Each of the 10 sheets that contain selenium in the table was calculated with PBE+D3(BJ) in GPAW 26.7.0, and the table gives the resulting energy above the bulk and density of states near the Fermi level.

```
crystal               form  energy above the bulk (J/m²)  DOS within 0.2 eV of the Fermi level (states/eV per atom)
NiPtSe2           4 layers                           0.9                                                        0.6
TiPd2Te4Se2   single layer                           0.8                                                        0.5
Pt2TeSeS2         3 layers                           0.8                                                        0.2
NbW2Se2S4     single layer                           0.6                                                        0.4
ScNbSe4       single layer                           0.5                                                        0.1
TaSnSe4           3 layers                           0.5                                                        0.4
Hf3Te3Se2S        2 layers                           0.5                                                        0.2
Ti2Sn2SeS7        2 layers                           0.4                                                        0.2
TiSn2Se5S     single layer                           0.4                                                        0.2
Al2In2Te3Se3      2 layers                           0.3                                                        0.1
```

As a rule, though not without exceptions, the energy above the bulk is higher for crystals whose density of states near the Fermi level is higher. The tendency does not hold for TaSnSe4 and Pt2TeSeS2. Although the density of states near the Fermi level of TaSnSe4 is higher (0.4 states/eV per atom compared with 0.2 states/eV per atom), its energy above the bulk of 0.5 J/m² is lower than the 0.8 J/m² of Pt2TeSeS2. The same kind of deviation appears for Ti2Sn2SeS7 and ScNbSe4. With 0.2 states/eV per atom, Ti2Sn2SeS7 has the higher density of states near the Fermi level of the two (against 0.1 states/eV per atom for ScNbSe4), and yet its energy above the bulk of 0.4 J/m² is lower than the value of 0.5 J/m² for ScNbSe4.